# A comparison of band gap and lattice parameter b in crystals of space group P2_1/c that contain selenium

The table below lists the band gap and lattice parameter b of 6 crystals of space group P2_1/c that contain selenium, calculated with r2SCAN+D3(BJ) in VASP 6.6.1. Unlike the other columns, the mean atomic mass is not a result of the calculations but is obtained from the formula of each crystal.

```
crystal  band gap (eV)   b (Å)  mean atomic mass (u)
P2Se3              2.0  9.9434                  59.8
GeSeS              1.9  8.3333                  61.2
Se3Cl2             1.8  7.9510                  61.6
GeSe2              1.5  8.4694                  76.9
Se                 1.5  8.1275                  79.0
ZrSe2              0.6  6.7229                  83.1
```

The largest band gap in the table belongs to P2Se3, with 2.0 eV. At the other end of the range lies ZrSe2, with 0.6 eV. For most pairs of crystals in the table, the one with the higher mean atomic mass has the smaller band gap.